## Crystals of two elements and their entropy at 298 K and elastic constant C13

For each of 8 crystals of two elements, the entropy at 298 K and elastic constant C13 were calculated using PET-OMAD-S as implemented in UPET 0.3.1, and the results are collected in the following table.

\begin{tabular}{lrr}
\hline
crystal & entropy at 298 K (J/(K·mol of atoms)) & C13 (GPa) \\
\hline
MoGe2 (I4/mmm) & 29.3 & 84 \\
CuIr (P4/mmm) & 36.6 & 178 \\
InF3 (R-3c) & 27.6 & 19 \\
Al5Mo (P6\_322) & 23.0 & 69 \\
NbMo2 (I4/mmm) & 28.9 & 151 \\
CuRu (P4/mmm) & 34.0 & 174 \\
SiO2 (P3\_221) & 14.9 & 11 \\
TiAu (P4/nmm) & 34.7 & 114 \\
\hline
\end{tabular}

CuIr shows the highest elastic constant C13 of all entries, 178 GPa. At the other end of the range lies SiO2, with 11 GPa. On the whole, the elastic constant C13 tends to be higher where the entropy at 298 K is higher.

MoGe2 and NbMo2 provide a counterexample. The entropy at 298 K of MoGe2 is higher (29.3 J/(K·mol of atoms) against 28.9 J/(K·mol of atoms)), but the elastic constant C13 of MoGe2 is lower (84 GPa against 151 GPa). Although the entropy at 298 K is nearly identical for MoGe2 (29.3 J/(K·mol of atoms)) and NbMo2 (28.9 J/(K·mol of atoms)), their elastic constants C13 differ markedly, at 84 GPa and 151 GPa.